## Ionisation energy, minimum direct gap and electron affinity for films with (100) faces that contain tellurium

The table below lists 7 films with (100) faces that contain tellurium with their ionisation energy, minimum direct gap and electron affinity. All values were calculated with PBEsol in Quantum ESPRESSO.

| crystal | crystal structure | film | ionisation energy (eV) | minimum direct gap (eV) | electron affinity (eV) |
|---|---|---|---|---|---|
| LaTeF(100) | P4/nmm | 4.3 Å | 5.447 | 2.167 | 3.400 |
| TaBiTe4(100) | Pmn2_1 | 3.9 Å | 5.516 | 1.900 | 3.714 |
| Zn6Te5Se(100) | C2 | 19.1 Å | 5.174 | 1.425 | 3.749 |
| CdPb3Te4(100) | C2/m | 21.9 Å | 4.190 | 0.662 | 3.621 |
| BaHfTe3(100) | Pnma | 12.0 Å | 5.086 | 0.635 | 4.479 |
| Hg3Te2Se(100) | I-4m2 | 9.0 Å | 4.966 | 0.464 | 4.503 |
| Pb4TeSe3(100) | C2/m | 7.1 Å | 5.159 | 0.392 | 4.916 |

Pb4TeSe3(100) comes out on top in electron affinity, at 4.916 eV, while LaTeF(100) sits at the bottom with 3.400 eV. If you compare pairs of crystals, the one with the larger minimum direct gap mostly has the smaller electron affinity. The tendency does not hold for TaBiTe4(100) and CdPb3Te4(100). The minimum direct gap of TaBiTe4(100) is 1.900 eV and that of CdPb3Te4(100) is 0.662 eV, but the electron affinity of TaBiTe4(100) (3.714 eV) is larger than that of CdPb3Te4(100) (3.621 eV). Crystals that contain selenium (3 of them) have a mean electron affinity of 4.389 eV, whereas the other crystals average 3.804 eV.